## A table of band gap, longitudinal speed of sound and elastic constant C44 for crystals that contain titanium

Here we look at 6 crystals that contain titanium. Their band gap, longitudinal speed of sound and elastic constant C44 were calculated with HSE06, using VASP, and are given in the table.

```json
[
  {"crystal": "SrTiO3", "structure": "cubic perovskite", "band gap (eV)": 3.33, "longitudinal speed of sound (km/s)": 8.352, "C44 (GPa)": 126},
  {"crystal": "Ba2TiSnO6", "structure": "P4mm", "band gap (eV)": 4.18, "longitudinal speed of sound (km/s)": 6.464, "C44 (GPa)": 107},
  {"crystal": "Ba2HfTiO6", "structure": "P4mm", "band gap (eV)": 4.07, "longitudinal speed of sound (km/s)": 6.352, "C44 (GPa)": 106},
  {"crystal": "Ba2ZrTiO6", "structure": "P4mm", "band gap (eV)": 3.98, "longitudinal speed of sound (km/s)": 6.649, "C44 (GPa)": 99},
  {"crystal": "Ba2TiPbO6", "structure": "Fm-3m", "band gap (eV)": 3.08, "longitudinal speed of sound (km/s)": 6.099, "C44 (GPa)": 93},
  {"crystal": "TiIrSb", "structure": "half-Heusler", "band gap (eV)": 1.74, "longitudinal speed of sound (km/s)": 5.113, "C44 (GPa)": 82}
]
```

In general, the elastic constant C44 and the band gap go up together, although not in every case. SrTiO3 and Ba2HfTiO6 depart from this pattern. The elastic constant C44 is higher for SrTiO3 (126 GPa) than for Ba2HfTiO6 (106 GPa), yet the band gap of SrTiO3, at 3.33 eV, is smaller than the 4.07 eV found for Ba2HfTiO6. The largest band gap we found belongs to Ba2TiSnO6, at 4.18 eV. The smallest belongs to TiIrSb, at 1.74 eV. Calculations like these do not tell us whether all of these crystals can actually be made, and some of them exist only on paper.